Listed below are the surface energy, mean nearest-neighbour distance and band gap of 17 films with (100) faces that contain phosphorus. All values were calculated with PBE using VASP.

| crystal | crystal structure | film | surface energy (J/m²) | mean nearest-neighbour distance (Å) | band gap (eV) |
|---|---|---|---|---|---|
| Ga3Sb2P(100) | I-4m2 | 6.3 Å | 0.5 | 2.537 | 0.00 |
| CeRuPO(100) | P4/nmm | 4.0 Å | 1.4 | 2.236 | 0.00 |
| AlIn2AsP2(100) | Imm2 | 4.2 Å | 0.5 | 2.412 | 1.91 |
| ZrCoP2(100) | P4/nmm | 3.6 Å | 1.5 | 2.292 | 0.00 |
| WP(100) | Pnma | 11.4 Å | 2.2 | 2.458 | 0.00 |
| Al3Sb2P(100) | I-4m2 | 8.5 Å | 0.6 | 2.523 | 0.68 |
| Mo2AsP(100) | Pmn2_1 | 8.3 Å | 1.7 | 2.421 | 0.00 |
| Al5As2P3(100) | Imm2 | 7.9 Å | 0.8 | 2.371 | 1.35 |
| Al5P4N(100) | Imm2 | 7.5 Å | 0.8 | 2.156 | 1.51 |
| GaPSe4(100) | I-4 | 6.0 Å | 0.3 | 2.244 | 1.61 |
| Al2InAs2P(100) | Imm2 | 8.2 Å | 0.6 | 2.447 | 1.24 |
| GaIn2AsP2(100) | Imm2 | 4.2 Å | 0.4 | 2.419 | 1.80 |
| GaRu2P(100) | P2_1 | 9.5 Å | 1.9 | 2.341 | 0.00 |
| LaNi2P2(100) | I4/mmm | 8.0 Å | 1.2 | 2.363 | 0.00 |
| KMnP(100) | P4/nmm | 5.7 Å | 0.7 | 2.584 | 0.00 |
| PdP2(100) | C2/c | 11.8 Å | 0.9 | 2.254 | 0.00 |
| In3SbAsP(100) | Imm2 | 4.4 Å | 0.3 | 2.609 | 0.96 |

The band gap mostly decreases as the surface energy increases. An exception is Al5As2P3(100): its surface energy is higher than that of Ga3Sb2P(100) (0.8 J/m² against 0.5 J/m²), yet its band gap is larger (1.35 eV against 0.00 eV).